### Calculated density and mean nearest-neighbour distance for crystals of space group P-4m2

The table below lists density and mean nearest-neighbour distance for 8 crystals of space group P-4m2. These are calculated values, obtained with PBEsol using the unnamed code. The mean atomic mass column comes from the chemical formula alone, not from the calculations.

| crystal | mean atomic mass (u) | density (g/cm³) | mean nearest-neighbour distance (Å) |
|---|---|---|---|
| Ni2PtSi3 | 66 | 8.1 | 2.330 |
| Lu2O3 | 80 | 9.2 | 2.206 |
| Ti2NiPtGe2 | 82 | 8.6 | 2.464 |
| Zr2NiPtGe2 | 97 | 9.0 | 2.558 |
| MnCdTe2 | 106 | 5.5 | 2.725 |
| Hf2NiPtGe2 | 126 | 11.9 | 2.568 |
| La2AgAuSb4 | 134 | 8.8 | 3.005 |
| La2Pt2BiSb | 166 | 10.5 | 2.940 |

If you compare mean atomic masses and mean nearest-neighbour distances, the crystals with the higher mean atomic masses mostly also have the larger mean nearest-neighbour distances. Lu2O3 goes against this. Its mean atomic mass is higher than that of Ni2PtSi3 (80 u against 66 u), yet its mean nearest-neighbour distance is smaller (2.206 Å against 2.330 Å). Going down the group in the series Ti2NiPtGe2 2.464 Å, Zr2NiPtGe2 2.558 Å, Hf2NiPtGe2 2.568 Å, the mean nearest-neighbour distance rises at every step. La2AgAuSb4 has the largest mean nearest-neighbour distance, at 3.005 Å, while Lu2O3 has the smallest, at 2.206 Å.

Keep in mind that these results say nothing about whether each crystal can be made. Some of them exist only on paper.